This table holds volume per atom, bulk modulus and Young's modulus for 16 crystals of space group C2/m. The values come from PET-OMAD-S calculations run in UPET 0.3.1.

```
crystal        volume per atom (Å³)  bulk modulus (GPa)  Young's modulus (GPa)
HfMo5N6                      10.101                 323                  471.5
Pd2Pt3                       14.772                 241                  142.8
Li3In2CoO6                    9.968                 107                  132.8
MgZn3W4N8                     9.760                 267                  282.5
TiTaAl6                      15.570                 112                  206.0
MgTa2O6                      12.344                 114                  120.3
Ti6CN5                        9.374                 283                  443.2
CuAu3Sn4                     21.434                  85                   68.9
Ca6MgAu                      33.194                  22                   30.1
YAg2PS4                      18.473                  77                   63.4
Na2MgSnSe4                   23.157                  38                   58.2
Zr3CN2                       12.101                 232                  358.5
TiVB2                         9.570                 218                  434.9
TiSn3Te2Se2S4                25.121                  37                   45.3
Sc4GaN5                      10.813                 198                  335.2
CsK2La3S6                    29.435                  38                   48.8
```

Of all entries, HfMo5N6 has the highest bulk modulus (323 GPa) and Ca6MgAu the lowest bulk modulus (22 GPa). There is a tendency for the bulk modulus to be higher in crystals whose Young's modulus is higher. TiVB2 and MgZn3W4N8 go against this. The Young's modulus is 434.9 GPa for TiVB2 and 282.5 GPa for MgZn3W4N8, while the bulk modulus is 218 GPa for TiVB2 and 267 GPa for MgZn3W4N8, so TiVB2 has the lower bulk modulus despite its higher Young's modulus. We find a further exception in Sc4GaN5 and Pd2Pt3. Here Sc4GaN5 has the higher Young's modulus, 335.2 GPa versus 142.8 GPa, while its bulk modulus of 198 GPa is lower than the value of 241 GPa for Pd2Pt3. A mean bulk modulus of 261 GPa holds for the 5 crystals that contain nitrogen, compared with 99 GPa for the others.